The maximum shift of a host atom and defect formation energy shown below for 14 point defects in crystals that contain tin were calculated with r2SCAN+D3(BJ), with every run done in VASP 6.6.1.

| crystal | crystal structure | defect | max. shift of a host atom (Å) | defect formation energy (eV) |
|---|---|---|---|---|
| Sn2TeSe2S | Pm | S vacancy, cell of 23 atoms | 0.28 | 1.746 |
| GeSnS4 | P3m1 | Ge interstitial, cell of 25 atoms | 0.36 | 0.595 |
| HfSnSe4 | P-3m1 | Se vacancy (next to 3 Hf), cell of 23 atoms | 0.08 | 4.231 |
| SnS2 | CdI2 type | H interstitial, cell of 28 atoms | 0.19 | 0.958 |
| Pt2SnSe6 | P-3m1 | Sn-on-Pt antisite, cell of 36 atoms | 0.19 | -0.047 |
| HfSnTe2Se2 | Pm | Sn-on-Te antisite (next to 2 Hf and 1 Sn), cell of 24 atoms | 0.93 | 0.681 |
| HfPtSnSe6 | P3m1 | Sn-on-Se antisite (site 5 of 6), cell of 36 atoms | 0.08 | 1.718 |
| PtSnSe2S2 | P3m1 | Sn-on-Se antisite (next to 3 Pt), cell of 24 atoms | 0.18 | 1.155 |
| GeSnSe4 | P-3m1 | Se vacancy (next to 3 Sn), cell of 23 atoms | 0.52 | 1.577 |
| ZrSnSe4 | P-3m1 | Se vacancy (next to 3 Zr), cell of 23 atoms | 0.07 | 3.791 |
| HfSnS4 | P3m1 | Hf-on-Sn antisite, cell of 24 atoms | 0.02 | -3.364 |
| TaSnS4 | P-3m1 | Sn vacancy, cell of 23 atoms | 0.02 | 5.717 |
| TiSnTe2S2 | P3m1 | Te-on-S antisite (next to 3 Sn), cell of 24 atoms | 0.09 | 0.734 |
| PtSn3S8 | C2/m | S vacancy (site 3 of 4), cell of 23 atoms | 1.17 | 1.969 |

Across the table, the maximum shift of a host atom does not follow the defect formation energy in any obvious way.